# Results for crystals of two elements, longitudinal speed of sound and mean nearest-neighbour distance

The table below lists the longitudinal speed of sound and mean nearest-neighbour distance of 10 crystals of two elements, all calculated with MACE-MPA-0 in MACE 0.3.16.

| crystal | longitudinal speed of sound (km/s) | mean nearest-neighbour distance (Å) |
|---|---|---|
| CuMo (P4/mmm) | 5.68 | 2.605 |
| GeSn (zinc blende) | 3.73 | 2.645 |
| AgRu3 (Cmmm) | 5.68 | 2.719 |
| Mg3Sn (P6_3/mmc) | 4.15 | 3.156 |
| Ru7Si4 (P-6m2) | 6.03 | 2.417 |
| VO2 (rutile) | 8.54 | 1.908 |
| Zn2Al5 (C2/m) | 5.08 | 2.806 |
| VAl3 (I4/mmm) | 7.71 | 2.602 |
| TiAl3 (Cu3Au type) | 7.68 | 2.800 |
| Si9Sn (R3m) | 6.84 | 2.389 |

Crystals with a higher longitudinal speed of sound tend to have a smaller mean nearest-neighbour distance, though the trend is not strict. One pair that goes against the trend is TiAl3 and CuMo. The longitudinal speed of sound is 7.68 km/s for TiAl3 and 5.68 km/s for CuMo, while the mean nearest-neighbour distance is 2.800 Å and 2.605 Å, so the mean nearest-neighbour distance of TiAl3 is larger despite its higher longitudinal speed of sound. Zn2Al5 versus GeSn breaks the pattern too. Although Zn2Al5 is the one with the higher longitudinal speed of sound (5.08 km/s, where GeSn has 3.73 km/s), its mean nearest-neighbour distance is larger, with 2.806 Å for Zn2Al5 compared with 2.645 Å for GeSn. The mean nearest-neighbour distance is largest for Mg3Sn, at 3.156 Å, and smallest for VO2, at 1.908 Å.